Each row of the table belongs to one of 7 films with (110) faces and shows its work function, net spin moment per atom and density of states near the Fermi level, as VASP calculates them with rev-vdW-DF2. We use crystal structures that PBEsol relaxed beforehand.

```
crystal          crystal structure                     film  work function (eV)  net moment per atom (μB)  DOS within 0.2 eV of the Fermi level (states/eV per atom)
Mn2Fe5Si7(110)                   –  14 Å, Mn at the surface                5.01                     0.185                                                        0.5
Al2CoCu(110)                P4/mmm                    8.0 Å                4.88                     0.032                                                        0.5
Fe3Sn(110)                   Fm-3m                    8.4 Å                4.74                     1.729                                                        0.9
FeRh2(110)                       –   8 Å, Fe at the surface                4.38                     1.194                                                        1.3
HfCo(110)                CsCl type                   13.2 Å                4.20                     0.123                                                        0.8
RaMo2(110)                       –  11 Å, Mo at the surface                3.96                     3.325                                                        1.0
Ti8Mn4C3O3(110)                  –   7 Å, Mn at the surface                3.86                     0.589                                                        0.8
```

The smallest net spin moment per atom belongs to Al2CoCu(110) (0.032 μB), the largest net spin moment per atom to RaMo2(110) (3.325 μB). In most cases, a crystal with a larger net spin moment per atom also shows a higher density of states near the Fermi level. Compare Mn2Fe5Si7(110) with HfCo(110): the net spin moment per atom is 0.185 μB for Mn2Fe5Si7(110) and 0.123 μB for HfCo(110), while the density of states near the Fermi level is 0.5 states/eV per atom and 0.8 states/eV per atom. So the crystal with the larger net spin moment per atom here has the lower density of states near the Fermi level.